For 6 crystals of three elements, the table gives the band gap and effective electron mass as obtained from LDA calculations carried out with GPAW 26.7.0. The atomic positions and cell shapes had already been relaxed with r2SCAN before the present calculations. No calculation enters the mean atomic mass. It follows from the formula of each crystal.

```
crystal                     band gap (eV)  electron mass (mₑ)  mean atomic mass (u)
BaLi2O2 (I4_1/amd)                  2.733               0.415                    37
BiPO4 (Cmcm)                        3.632               0.543                    51
AlGa2As3 (Cm)                       0.627               0.043                    65
RbCdBr3 (cubic perovskite)          0.513               0.132                    88
Zn3Te2Se (Imm2)                     0.831               0.071                    88
TiSiO4 (F-43m)                      3.897               3.479                    23
```

The largest effective electron mass in the table belongs to TiSiO4 (3.479 mₑ), the smallest to AlGa2As3 (0.043 mₑ). There is a general tendency in the table for the effective electron mass to be larger when the band gap is larger. AlGa2As3 and RbCdBr3 go against this trend. AlGa2As3 has the larger band gap of the two (0.627 eV against 0.513 eV), yet its effective electron mass, 0.043 mₑ, is smaller than that of RbCdBr3, 0.132 mₑ. Taking the 3 crystals that contain oxygen as one group and the rest as another, the mean effective electron mass comes to 1.479 mₑ and 0.082 mₑ.